**Computed density of states near the Fermi level and work function for films with (10-11) faces**

Below are 10 films with (10-11) faces, each with its density of states near the Fermi level and work function as calculated with r2SCAN in the unnamed code.

| crystal | crystal structure | film | DOS within 0.2 eV of the Fermi level (states/eV per atom) | work function (eV) |
|---|---|---|---|---|
| Mo10S2O13(10-11) | – | 10 Å, S at the surface | 0.3 | 5.49 |
| Ir3W(10-11) | P6_3/mmc | 16.1 Å | 0.7 | 4.88 |
| Ag(10-11) | P6_3/mmc | 4.2 Å | 0.3 | 4.50 |
| Ti8Co2O5(10-11) | – | 11 Å, Co at the surface | 0.4 | 4.23 |
| Ta6Al7(10-11) | – | 13 Å, Al at the surface | 0.6 | 4.00 |
| Ta6Nb(10-11) | R-3 | 8.2 Å | 1.2 | 3.97 |
| Zr13Sn2O10(10-11) | – | 12 Å, Sn at the surface | 0.3 | 3.69 |
| MgB2(10-11) | P6/mmm | 8.5 Å | 0.2 | 3.49 |
| Ti2O(10-11) | CdI2 type | 11.4 Å | 0.5 | 3.48 |
| Zr13Hf2O10(10-11) | – | 12 Å, Hf at the surface | 0.5 | 3.07 |

- The density of states near the Fermi level does not follow the work function in any clear way here.
- A close match in work function (4.00 eV for Ta6Al7(10-11), 3.97 eV for Ta6Nb(10-11)) comes with a clear difference in density of states near the Fermi level (0.6 states/eV per atom for Ta6Al7(10-11), 1.2 states/eV per atom for Ta6Nb(10-11)).
- The work function ranges from 3.07 eV for Zr13Hf2O10(10-11) to 5.49 eV for Mo10S2O13(10-11).